Calculated elastic constant C44 and Fermi velocity of crystals with the Heusler structure that contain gallium

Below are the elastic constant C44 and Fermi velocity of 6 crystals with the Heusler structure that contain gallium. They were calculated with PBE. The program was VASP.

| crystal | C44 (GPa) | mean Fermi velocity (×10⁵ m/s) |
|---|---|---|
| TiGa2Ag | 20.3 | 3.0 |
| Li2LaGa | 22.2 | 3.6 |
| LiMg2Ga | 36.9 | 6.9 |
| LiGa2Pd | 59.1 | 10.0 |
| LiGa2Ni | 79.1 | 9.0 |
| LiGa2Ru | 85.1 | 6.9 |

Among these crystals, the elastic constant C44 is highest for LiGa2Ru (85.1 GPa). It is lowest for TiGa2Ag (20.3 GPa). As a rule, a higher Fermi velocity goes with a higher elastic constant C44 in this table. Compare LiGa2Pd with LiGa2Ru. The Fermi velocity is higher for LiGa2Pd (10.0 ×10⁵ m/s against 6.9 ×10⁵ m/s). The elastic constant C44 is lower for LiGa2Pd (59.1 GPa against 85.1 GPa). This runs against the tendency.